The table lists the Young's modulus, density, transverse speed of sound and elastic constant C12 of 16 crystals of three elements, calculated with PET-OMat-S+D3(BJ) in UPET.

| crystal | structure | Young's modulus (GPa) | density (g/cm³) | transverse speed of sound (km/s) | C12 (GPa) |
|---|---|---|---|---|---|
| YGaN2 | P-4m2 | 92.58 | 5.30 | 2.513 | 58.5 |
| Ga5InSb6 | P3m1 | 63.75 | 5.53 | 2.121 | 34.9 |
| HgZnTe2 | R3m | 42.77 | 6.85 | 1.530 | 30.9 |
| Zn3TeSe2 | I-4m2 | 63.85 | 5.45 | 2.112 | 26.7 |
| TiCoAs | half-Heusler | 232.19 | 7.10 | 3.577 | 117.0 |
| HgCdSe2 | P3m1 | 36.44 | 6.71 | 1.405 | 43.9 |
| Cd2HgS3 | P3m1 | 44.52 | 5.67 | 1.691 | 46.4 |
| Hg5TeSe4 | I-4m2 | 36.44 | 7.84 | 1.303 | 27.2 |
| Hg2TeS | P3m1 | 25.05 | 7.63 | 1.081 | 37.1 |
| HfSO | P2_13 | 153.88 | 8.35 | 2.637 | 109.6 |
| Sc4InN5 | I4/m | 338.68 | 5.26 | 5.143 | 110.2 |
| AlInP2 | P-4m2 | 94.78 | 3.73 | 3.136 | 35.4 |
| Y2InN3 | P-3m1 | 238.09 | 6.72 | 3.754 | 102.1 |
| CsHgSb | P6_3/mmc | 31.91 | 6.26 | 1.429 | 21.9 |
| Zn2TeSe | R3m | 59.41 | 5.51 | 2.025 | 36.8 |
| CaLiSb | P4/nmm | 73.32 | 3.94 | 2.784 | 14.3 |

- In most cases, the Young's modulus is higher where the transverse speed of sound is higher.
- Compared with Hg5TeSe4, CsHgSb has a higher transverse speed of sound, 1.429 km/s against 1.303 km/s, and nevertheless a lower Young's modulus, 31.91 GPa against 36.44 GPa.
- The highest transverse speed of sound belongs to Sc4InN5 (5.143 km/s), the lowest to Hg2TeS (1.081 km/s).
- For the 3 crystals that contain nitrogen, the transverse speed of sound averages 3.803 km/s, compared with 2.064 km/s for the rest.